Summary of density of states near the Fermi level, change in volume per atom and distance to the site's neighbours for point defects in crystals that contain carbon

Calculations with PBEsol, carried out in VASP, provide the density of states near the Fermi level, change in volume per atom and distance to the site's neighbours of the 11 point defects in crystals that contain carbon listed below.

```
crystal     crystal structure                                                               defect  DOS within 0.4 eV of the Fermi level (states/eV per atom)  change in volume (%)  mean distance to neighbours (Å)
Ta3Nb2C5                 C2/m                                                              16.7% W                                                      0.344                 −0.71                             2.20
Hf2Ti2CN3                 R3m                                                             12.5% Zr                                                      0.337                  0.23                             2.24
HfNbCN                    R3m  B-doped, +1.5% biaxial strain in the (0001) plane, cell of 28 atoms                                                      0.326                  0.39                             2.27
TiVCN                     R3m                                                              14.3% O                                                      0.434                  0.50                             2.18
Hf2CN                    R-3m                                                               25% Zr                                                      0.241                  1.10                             2.31
Ta3AlC2              P6_3/mmc                                                               25% Cd                                                      0.282                  1.49                             3.06
SrZrB4C4                 P4/m                                           Ba-doped, cell of 40 atoms                                                      0.119                  1.83                             2.78
Ti4WC5                   R-3m                                                                 5% S                                                      0.293                  2.10                             2.30
Si2GeC                  P-4m2                                                                25% B                                                      0.231                  2.14                             2.00
TiMo3C2N2               P-3m1                                           Ge-doped, cell of 32 atoms                                                      0.358                  3.57                             2.35
HfTa4Nb2C7                R3m                                                              14.3% P                                                      0.382                  6.25                             2.61
```

- The values of distance to the site's neighbours do not follow those of density of states near the Fermi level in any recognizable pattern here.
- The density of states near the Fermi level ranges from 0.119 states/eV per atom for Ba-doped SrZrB4C4 to 0.434 states/eV per atom for TiVCN with 14.3% O.
- A mean density of states near the Fermi level of 0.355 states/eV per atom is obtained for the 4 crystals that contain titanium, against 0.275 states/eV per atom for all others.